### Calculated band gap and formation energy of crystals of space group R3

Below are 12 crystals of space group R3 with their band gap and formation energy. The values come from r2SCAN calculations run in GPAW 26.7.0. The mean atomic mass is taken from the formula of each crystal. It is not a result of the calculations.

```
crystal      band gap (eV)  formation energy (eV/atom)  mean atomic mass (u)
Ta2VMoO6               0.0                     −2.3356                 60.48
Ru4SiPb3               0.0                      0.2670                131.75
Zr3Ge3N8               2.6                     −0.7730                 43.12
Zr3Si3N8               2.8                     −1.2715                 33.57
Al3InO6                4.5                     −2.8533                 29.18
K6NbAsSe8              1.8                     −1.1507                 64.64
Lu3Al4InO12            3.9                     −3.2671                 46.98
LaYAl2O6               4.6                     −3.3244                 37.78
Cu3AuPd2Sn6            0.0                     −0.1949                109.39
ScGaIn2O6              3.1                     −2.3652                 44.03
Zr3Sn3N8               1.5                     −0.6834                 52.99
Ag6AsPO6               1.7                     −0.7576                 60.65
```

The band gap drops steadily along Zr3Si3N8 2.8 eV, Zr3Ge3N8 2.6 eV, Zr3Sn3N8 1.5 eV, where one element moves down its group. There is a broad trend in the table. A higher formation energy tends to go with a smaller band gap, though not in every case. Not every crystal fits. Zr3Ge3N8 has the higher formation energy (−0.7730 eV/atom, against −2.3356 eV/atom for Ta2VMoO6) but the larger band gap (2.6 eV, against 0.0 eV). Whether all of these crystals can be made is not answered by such calculations. Some exist only on paper.